## Films with (010) faces: work function and density of states near the Fermi level

The table below lists the work function and density of states near the Fermi level of 14 films with (010) faces, calculated with PBEsol in SIESTA. Geometries come from an earlier relaxation with PBE.

| crystal | crystal structure | film | work function (eV) | DOS within 0.2 eV of the Fermi level (states/eV per atom) |
|---|---|---|---|---|
| Hf3CN2(010) | Immm | 9.1 Å | 2.4 | 0.213 |
| ZrTi2N3(010) | Immm | 6.6 Å | 2.6 | 0.407 |
| HfTiN(010) | Cmmm | 15.1 Å | 3.1 | 0.755 |
| BaPd2BiSb(010) | Pmm2 | 12.2 Å | 3.5 | 0.556 |
| Ru2AsP(010) | Pmc2_1 | 19.4 Å | 4.0 | 0.536 |
| HfTiSi2(010) | P2_1/m | 3.7 Å | 4.0 | 0.732 |
| HfTiC2(010) | Pmmn | 6.8 Å | 4.1 | 0.180 |
| Ni2SiGe(010) | Pmc2_1 | 5.7 Å | 4.2 | 0.656 |
| TiNbSi4(010) | Amm2 | 5.3 Å | 4.4 | 0.637 |
| WMo(010) | Cmmm | 9.0 Å | 4.5 | 0.834 |
| FeCo(010) | P2_1/m | 8.0 Å | 4.7 | 0.961 |
| Pt2SiGe(010) | P2_1/m | 5.5 Å | 4.7 | 0.472 |
| PdPtSi2(010) | P2_1/m | 3.6 Å | 4.9 | 0.634 |
| TiVO4(010) | Cmmm | 13.2 Å | 5.4 | 0.382 |

- At 5.4 eV, the work function of TiVO4(010) is the largest in the table, while Hf3CN2(010) has the smallest, 2.4 eV.
- Between work function and density of states near the Fermi level, the table shows no evident trend.
- Split by whether they contain nitrogen, the crystals give mean values of work function of 2.7 eV for the 3 that do and 4.4 eV for those that do not.